### Distance to the site's neighbours and change in volume per atom for point defects in crystals that contain lithium

For 8 point defects in crystals that contain lithium, the distance to the site's neighbours and change in volume per atom were calculated in UPET 0.3.1 with PET-OMat-S. The results are tabulated here.

| crystal | crystal structure | defect | mean distance to neighbours (Å) | change in volume (%) |
|---|---|---|---|---|
| Na2Li2TeSe | R3m | 25% Zn | 3.14 | -2.23 |
| CaLiCu4 | Cmmm | 25% Zr, +0.5% biaxial strain in the (100) plane | 3.14 | -1.18 |
| LiNbO3 | R3c | Re-doped, cell of 40 atoms | 1.97 | -0.97 |
| Li | bcc | Zr-doped, cell of 54 atoms | 3.03 | -0.80 |
| Li2Fe2AsP | P4mm | 12.5% Mg | 2.78 | 0.58 |
| LiO | P6_3/mmc | Fe-doped, cell of 72 atoms | 2.15 | 0.72 |
| CaLiIrH6 | F-43m | Cd-doped, cell of 36 atoms | 2.62 | 0.85 |
| Li2MgPbP2O8 | P-3 | 12.5% N | 1.65 | 2.18 |

In most cases, the change in volume per atom is smaller where the distance to the site's neighbours is larger. Li2Fe2AsP with 12.5% Mg runs against this: its distance to the site's neighbours is larger than that of Re-doped LiNbO3 (2.78 Å against 1.97 Å), yet its change in volume per atom is larger (0.58 % against -0.97 %).